## Calculated volume per atom, density of states near the Fermi level and density for crystals that contain silicon

Below are the volume per atom, density of states near the Fermi level and density for 12 crystals that contain silicon, calculated with PBEsol as implemented in GPAW 26.7.0. Unlike the other columns, the mean atomic mass is simply worked out from the formula.

```
crystal,volume per atom (Å³),DOS within 0.2 eV of the Fermi level (states/eV per atom),density (g/cm³),mean atomic mass (u)
CeMoSi (P4/nmm),19.45,2.36,7.52,88.05
CdAuSi (Fmmm),18.42,0.38,10.14,112.49
HfSi (Pnma),16.78,0.23,10.22,103.29
TaSi (I-4m2),16.49,0.51,10.53,104.52
ZrTiSiGe (Pmmm),16.48,0.52,6.04,59.95
Pt2SiGe (P4/mmm),15.22,0.48,13.39,122.72
Pt3IrSi4 (Pm),14.70,0.23,12.57,111.22
TaNiSiGe (Pm),14.34,0.42,9.85,85.09
HfV3Si4 (Pm),13.99,0.77,6.58,55.46
NbMo2Si5Ge (Cm),13.94,0.31,6.59,55.32
Si7C3 (Imm2),13.47,0.16,2.87,23.26
Si5C3 (Amm2),12.29,0.25,2.98,22.06
```

On the whole, a larger volume per atom goes along with a higher mean atomic mass in this set. The trend breaks for CeMoSi relative to Pt2SiGe, where a larger volume per atom (19.45 Å³ rather than 15.22 Å³) comes with a mean atomic mass that is lower, namely 88.05 u rather than 122.72 u. Despite a very similar volume per atom, 16.49 Å³ and 16.48 Å³, the mean atomic mass of TaSi (104.52 u) is clearly different from that of ZrTiSiGe (59.95 u).